### Crystals of space group I-4: minimum direct gaps

For 7 crystals of space group I-4, the minimum direct gaps were calculated with BLYP in Quantum ESPRESSO and are given in the table. The crystal structures were relaxed beforehand with PBEsol. The mean atomic mass column follows directly from each formula.

| crystal | mean atomic mass (u) | minimum direct gap (eV) |
|---|---|---|
| BAsO4 | 25.0 | 5.0 |
| LiZnPS4 | 33.1 | 3.1 |
| MgGa2GeN4 | 36.6 | 2.1 |
| MgIn2GeN4 | 47.8 | 1.0 |
| LiZnPSe4 | 59.9 | 2.0 |
| LiZnPTe4 | 87.7 | 1.1 |
| GaInCu2Te4 | 102.8 | 0.2 |

Minimum direct gap ranges from 0.2 eV for GaInCu2Te4 to 5.0 eV for BAsO4. As a rule, a larger minimum direct gap goes with a lower mean atomic mass, though not in every case.

The tendency fails for LiZnPSe4 and MgIn2GeN4. Although LiZnPSe4 has the larger minimum direct gap (2.0 eV against 1.0 eV), its mean atomic mass is higher (59.9 u against 47.8 u). Going down the group, each step lowers the minimum direct gap: LiZnPS4 3.1 eV, LiZnPSe4 2.0 eV, LiZnPTe4 1.1 eV.